Calculated density of states near the Fermi level and work function for a set of films with (11-20) faces

We report density of states near the Fermi level and work function of 8 films with (11-20) faces, all computed with PBE using CP2K 2026.2. Geometries come from an earlier relaxation with LDA.

\begin{tabular}{lrrrr}
\hline
crystal & crystal structure & film & DOS within 0.2 eV of the Fermi level (states/eV per atom) & work function (eV) \\
\hline
Hf3TiC4(11-20) & R-3m & 6.4 Å & 0.227 & 3.26 \\
ZnCu3(11-20) & R-3m & 7.6 Å & 0.294 & 4.26 \\
YTaC2(11-20) & R-3m & 8.1 Å & 0.302 & 3.41 \\
BaSi2(11-20) & – & 10 Å, Ba at the surface & 0.304 & 3.13 \\
Al6NiRu(11-20) & P-6m2 & 6.3 Å & 0.317 & 4.67 \\
CoPdO2(11-20) & R-3m & 7.0 Å & 0.492 & 4.43 \\
AuSn(11-20) & NiAs type & 6.5 Å & 0.684 & 4.42 \\
Au2PtIr(11-20) & P-6m2 & 5.5 Å & 0.974 & 5.27 \\
\hline
\end{tabular}

Work function and density of states near the Fermi level tend to increase together across the table. Counter to this, the density of states near the Fermi level of ZnCu3(11-20) (0.294 states/eV per atom) is lower than that of BaSi2(11-20) (0.304 states/eV per atom), although ZnCu3(11-20) has the larger work function (4.26 eV against 3.13 eV). Au2PtIr(11-20) has the largest work function (5.27 eV), BaSi2(11-20) the smallest (3.13 eV).